Below are the band gap and bulk modulus of 8 crystals that contain gallium, all calculated with PBE in VASP 6.6.1. With PBE, the calculated band gaps usually come out smaller than the measured values.

```
crystal      structure  band gap (eV)  bulk modulus (GPa)
GaIn2Sb3         I-4m2          0.000               38.96
AlGaBiSb           R3m          0.000               41.36
AlGa2In2Sb5       Imm2          0.000               41.89
Ga4BiSb3         P-4m2          0.000               42.49
Al4GaInSb6        P3m1          0.155               46.45
GaIn3S6             R3          0.196               72.81
YGa2N3           P-3m1          1.131              176.06
Sc3GaN4         P4/mmm          0.264              195.45
```

Averaged over the 5 crystals that contain antimony, the band gap comes to 0.031 eV. For the rest it is 0.530 eV. Where the bulk modulus is higher, the band gap tends to be larger too. Compare Sc3GaN4 with YGa2N3. The bulk modulus of Sc3GaN4 is higher (195.45 GPa against 176.06 GPa), and still its band gap of 0.264 eV is smaller than that of YGa2N3, which is 1.131 eV.